Computed minimum direct gap, ionisation energy and electron affinity of selected films with (11-20) faces

Each row of the table is one of 6 films with (11-20) faces. The columns give the minimum direct gap, ionisation energy and electron affinity. All entries were obtained with PBEsol+D3 in SIESTA. Each crystal structure was first relaxed with r2SCAN. The present values were calculated afterwards.

| crystal | crystal structure | film | minimum direct gap (eV) | ionisation energy (eV) | electron affinity (eV) |
|---|---|---|---|---|---|
| GaInAs2(11-20) | R3m | 8.3 Å | 1.15 | 4.93 | 3.774 |
| MgCdAsCl(11-20) | P3m1 | 6.6 Å | 0.68 | 5.01 | 4.341 |
| In2AsP(11-20) | R3m | 8.5 Å | 1.16 | 5.04 | 3.888 |
| Mg2Cd3Te5(11-20) | R3m | 4.6 Å | 2.55 | 5.67 | 3.123 |
| Zn3Hg2SeS4(11-20) | R3m | 4.0 Å | 2.32 | 5.89 | 3.575 |
| KBrO3(11-20) | R3m | 17.8 Å | 3.82 | 6.32 | 2.498 |

Sorted by minimum direct gap, the table starts with MgCdAsCl(11-20) at 0.68 eV. It ends with KBrO3(11-20) at 3.82 eV. In most pairs of crystals, the one with the larger electron affinity has the smaller minimum direct gap. In2AsP(11-20) does not fit this pattern when set beside GaInAs2(11-20). Its electron affinity is larger, 3.888 eV against 3.774 eV. Its minimum direct gap is larger, 1.16 eV against 1.15 eV. Split the table into the 3 crystals that contain arsenic and the others. The mean minimum direct gap is 1.00 eV in the first group. It is 2.90 eV in the second.